I computed the lattice parameter c and volume per atom for 9 crystals of the CdI2 type with r2SCAN, using GPAW, and collect the results in the following table. The mean atomic mass is not a result of my calculations. It follows directly from the formula.

| crystal | c (Å) | volume per atom (Å³) | mean atomic mass (u) |
|---|---|---|---|
| Ta2C | 4.946 | 13.8 | 125 |
| Ga2Pb | 6.263 | 23.5 | 116 |
| GaIn2 | 7.914 | 23.6 | 100 |
| In2Cu | 6.379 | 20.4 | 98 |
| Mg2Pb | 7.451 | 25.2 | 85 |
| Ga2Cu | 6.002 | 15.0 | 68 |
| GaSi2 | 7.289 | 15.7 | 42 |
| Al2Cu | 6.213 | 14.3 | 39 |
| V2C | 4.510 | 10.8 | 38 |

Among these crystals, the volume per atom of Mg2Pb is largest, at 25.2 Å³, while that of V2C is smallest, at 10.8 Å³. Crystals with a larger lattice parameter c mostly have a larger volume per atom as well. One counterexample is GaSi2 compared with Ga2Pb. Its lattice parameter c is larger (7.289 Å versus 6.263 Å), while its volume per atom is smaller (15.7 Å³ versus 23.5 Å³). When I follow one element down its group, the volume per atom increases without exception: Al2Cu 14.3 Å³, Ga2Cu 15.0 Å³, In2Cu 20.4 Å³. Although Ga2Pb and Al2Cu have nearly equal lattice parameters c, 6.263 Å and 6.213 Å, their volumes per atom of 23.5 Å³ and 14.3 Å³ are clearly different.